The table below lists 13 crystals that contain germanium with their longitudinal speed of sound, shear modulus and transverse speed of sound, all calculated with GFN1-xTB in tblite.

```
crystal             longitudinal speed of sound (km/s)  shear modulus (GPa)  transverse speed of sound (km/s)
Si6GeSn5 (P3m1)                                   4.47                 19.3                               2.1
SiGe6Pb (Amm2)                                    4.18                 26.2                               2.2
Ge4Sn (R3m)                                       4.40                 26.9                               2.3
Ge7Sn (Pmn2_1)                                    4.51                 28.3                               2.3
Ge3C (R3m)                                        5.07                 28.9                               2.4
Si3Ge4Sn3 (Cm)                                    4.74                 27.9                               2.4
Si4Ge3Sn (Pm-3m)                                  5.77                 41.8                               2.9
Si3Ge7 (Cm)                                       5.44                 37.0                               3.0
Si4GeSn (P3m1)                                    5.70                 31.6                               3.0
SiGe (rock salt)                                  6.04                 42.3                               3.0
Si9Ge5 (Cm)                                       6.49                 41.6                               3.6
ZrSi4GeN8 (F-43m)                                 8.41                 97.2                               4.5
Si9GePb2C12 (P3m1)                                8.22                116.7                               4.8
```

The highest shear modulus in the table belongs to Si9GePb2C12 (116.7 GPa), and the lowest to Si6GeSn5 (19.3 GPa). As a rule of thumb for this table, the higher the longitudinal speed of sound, the higher the shear modulus, although the trend is not strict.

For Si6GeSn5 against SiGe6Pb it works the other way: the higher longitudinal speed of sound belongs to Si6GeSn5 (4.47 km/s against 4.18 km/s), but the shear modulus of Si6GeSn5 is lower (19.3 GPa against 26.2 GPa). Among the 6 crystals that contain tin, the mean shear modulus comes to 29.3 GPa. The other crystals reach a mean of 55.7 GPa.